### Calculated density and mean nearest-neighbour distance of crystals of space group I4mm

Table 1 gives calculated values of density and mean nearest-neighbour distance for 11 crystals of space group I4mm. The calculations used PET-OMat-S and were run in UPET. The mean atomic mass requires no calculation beyond the formula of each crystal.

```
crystal      density (g/cm³)  mean nearest-neighbour distance (Å)  mean atomic mass (u)
AlWBi                 12.235                                2.809                 139.9
PdWSi                 12.190                                2.562                 106.1
FeNiPt                13.221                                2.503                 103.2
ZrSnPb2O6              8.218                                2.163                  72.0
IrWO5                  5.966                                1.877                  65.2
Fe4CoNi5Ru2            9.225                                2.526                  64.8
AlCoAg                 7.671                                2.519                  64.6
TaNbS5                 2.959                                2.337                  62.0
W3MoO12                6.085                                1.869                  52.5
WSiO5                  4.536                                1.731                  41.7
ScAlInN3               5.655                                2.086                  38.1
```

Crystals with a higher mean atomic mass tend to have a larger mean nearest-neighbour distance. One exception concerns ZrSnPb2O6 and AlCoAg. Of the two, ZrSnPb2O6 has the higher mean atomic mass, at 72.0 u compared with 64.6 u. Its mean nearest-neighbour distance of 2.163 Å is nevertheless smaller than the 2.519 Å found for AlCoAg. Of the crystals listed, AlWBi has the largest mean nearest-neighbour distance, at 2.809 Å. The smallest mean nearest-neighbour distance belongs to WSiO5, at 1.731 Å.